### Density and volume per atom in a set of elemental crystals

This table covers density and volume per atom for 10 elemental crystals. The numbers come from calculations. They were run in VASP 6.6.1 with rSCAN.

| crystal | structure | density (g/cm³) | volume per atom (Å³) |
|---|---|---|---|
| Ti | fcc | 4.636 | 17.14 |
| Sb | R-3m | 6.360 | 31.79 |
| W | bcc | 19.417 | 15.72 |
| Al | I4/mmm | 2.807 | 15.96 |
| In | I4/mmm | 7.243 | 26.32 |
| Sn | I-43d | 7.102 | 27.76 |
| In | fcc | 7.197 | 26.49 |
| Cd | fcc | 8.517 | 21.92 |
| Ta | bcc | 16.647 | 18.05 |
| Li | bcc | 0.545 | 21.13 |

- There is no clear trend between the density and the volume per atom. High and low values are mixed.
- Take the mean atomic mass in u. Divide it by the volume per atom in Å³. Multiply the result by 1.6605. This gives the density in g/cm³.
- W has the highest density in the table, at 19.417 g/cm³. Li has the lowest, at 0.545 g/cm³.